# Results for films that contain oxygen: electron affinity, ionisation energy and mean nearest-neighbour distance

Below are 15 films that contain oxygen. For each, the electron affinity, ionisation energy and mean nearest-neighbour distance were calculated with r2SCAN, using the unnamed plane-wave code.

```
crystal           crystal structure    film  electron affinity (eV)  ionisation energy (eV)  mean nearest-neighbour distance (Å)
Sr2SnO4(110)                   Cmce   7.8 Å                     2.2                    5.14                               2.1111
MgZn4O5(110)                 I4/mmm   4.3 Å                     3.5                    5.10                               2.1091
Ca2SnO4(100)                   Pbam   5.7 Å                     3.5                    5.45                               2.1054
MgO(110)                  rock salt  10.4 Å                     2.1                    4.83                               2.0450
Mg2ZnO3(11-20)                P-3m1   7.5 Å                     3.0                    4.79                               2.0320
HfO2(010)                    P2_1/c  10.4 Å                     1.5                    3.77                               2.0258
Sc2O3(0001)                    R-3c   9.6 Å                     3.7                    8.39                               2.0227
SrNiO3(10-10)                P6_3mc  13.9 Å                     2.8                    4.47                               2.0062
MgZn3O4(010)                     Cm   4.9 Å                     3.6                    5.89                               1.8948
LiNbO3(11-20)                   R3c   7.7 Å                     4.1                    7.50                               1.8728
ScGaCu2O4(11-20)              P-3m1   6.2 Å                     3.2                    4.49                               1.8570
TiO2(001)                  P4_2/mnm   8.8 Å                     3.8                    6.63                               1.8000
Zn2CuAs2O8(001)                 P-1   6.3 Å                     6.2                    7.84                               1.7431
MgSiO3(001)                    C2/m  22.2 Å                     2.8                    6.27                               1.6913
Si2N2O(010)                  Cmc2_1   8.3 Å                     3.2                    6.75                               1.6401
```

- Of all entries, Zn2CuAs2O8(001) has the largest electron affinity (6.2 eV). At the other end stands HfO2(010), with 1.5 eV.
- A trend is visible. Crystals with a larger electron affinity mostly show a higher ionisation energy.
- Compare MgZn4O5(110) and MgSiO3(001). The electron affinity of MgZn4O5(110) is larger, at 3.5 eV against 2.8 eV. Yet its ionisation energy is lower: 5.10 eV against 6.27 eV.
- ScGaCu2O4(11-20) is a further exception. Its electron affinity is larger than that of Sr2SnO4(110), 3.2 eV against 2.2 eV. Yet its ionisation energy is lower, 4.49 eV against 5.14 eV.
- Of the crystals listed, 4 contain zinc. Their mean electron affinity is 4.1 eV. The mean for the remainder is 3.0 eV.